For 8 crystals that contain iodine, the band gaps were calculated with PBE+D4 in VASP 6.6.1, and the table gathers the results. All geometries had first been relaxed with PBE+D3(BJ), a different method from the one used here. Unlike the other columns, the mean atomic mass comes straight from the formula rather than from the calculations. With PBE+D4, calculated band gaps usually come out smaller than in measurements.

| crystal | structure | band gap (eV) | mean atomic mass (u) |
|---|---|---|---|
| LaBiI2O2 | P4mm | 1.640 | 105.61 |
| BiSbS2I2 | Pmn2_1 | 1.556 | 108.11 |
| CdI2 | P6_3mc | 2.165 | 122.07 |
| InTeI | P2_1/c | 0.941 | 123.11 |
| BiSbSe2I2 | P2_1/m | 1.246 | 123.75 |
| SbTeI | P2_1/c | 0.844 | 125.42 |
| AuTeI | P2_1/c | 0.831 | 150.49 |
| BiTeI | P2_1/c | 1.090 | 154.49 |

- Across the table, band gaps run from 0.831 eV for AuTeI to 2.165 eV for CdI2.
- As a rule, though not without exceptions, the band gap is smaller where the mean atomic mass is higher.
- The rule does not hold for every pair. BiTeI has a higher mean atomic mass than SbTeI (154.49 u against 125.42 u), yet a larger band gap (1.090 eV against 0.844 eV).
- A close match in mean atomic mass does not guarantee one in band gap. CdI2 (122.07 u) and BiSbSe2I2 (123.75 u) show this, with band gaps of 2.165 eV and 1.246 eV.
- Averaged over the 4 crystals that contain tellurium, the band gap comes to 0.926 eV. For the others it is 1.652 eV.